Calculations with PBEsol in VASP 6.6.1 gave the density of states near the Fermi level, degree of spin polarisation near the Fermi level and maximum atomic spin moment of 13 crystals that contain sulfur shown in the table. Mean atomic mass is derived from the formula, not from the calculations.

| crystal | DOS within 0.2 eV of the Fermi level (states/eV per atom) | degree of spin polarisation (%) | max. spin moment of an atom (μB) | mean atomic mass (u) |
|---|---|---|---|---|
| TaVS5 (Amm2) | 0.55 | 32.45 | 0.77 | 56.0 |
| MnFeSO (R3m) | 0.87 | 35.06 | 3.69 | 39.7 |
| VMnCS (P3m1) | 0.68 | 13.55 | 2.09 | 37.5 |
| YMnS3 (cubic perovskite) | 0.27 | 21.35 | 3.14 | 48.0 |
| HfVS4 (P-4m2) | 0.52 | 88.83 | 1.27 | 59.6 |
| InCo3BiS2 (R-3m) | 0.49 | 28.58 | 0.29 | 80.7 |
| Fe4Te3S (Pmm2) | 0.74 | 18.98 | 2.02 | 79.8 |
| Rb2VCS (P-6m2) | 0.61 | 55.70 | 1.40 | 53.2 |
| FeCu2SnS4 (I-42m) | 0.40 | 51.12 | 2.97 | 53.7 |
| Pr2SO2 (P-3m1) | 2.51 | 100.00 | 1.85 | 69.2 |
| TiCr2S4 (C2/m) | 0.52 | 27.59 | 2.64 | 40.0 |
| Mn2Co3S2 (R-3m) | 0.81 | 58.21 | 3.54 | 50.1 |
| Mn5SeS4 (Cm) | 0.62 | 34.65 | 4.19 | 48.2 |

Mean atomic mass and maximum atomic spin moment tend to move in opposite directions across the table. Mn2Co3S2 departs from the tendency relative to VMnCS: mean atomic mass 50.1 u against 37.5 u, maximum atomic spin moment 3.54 μB against 2.09 μB. Its maximum atomic spin moment is thus larger although its mean atomic mass is higher.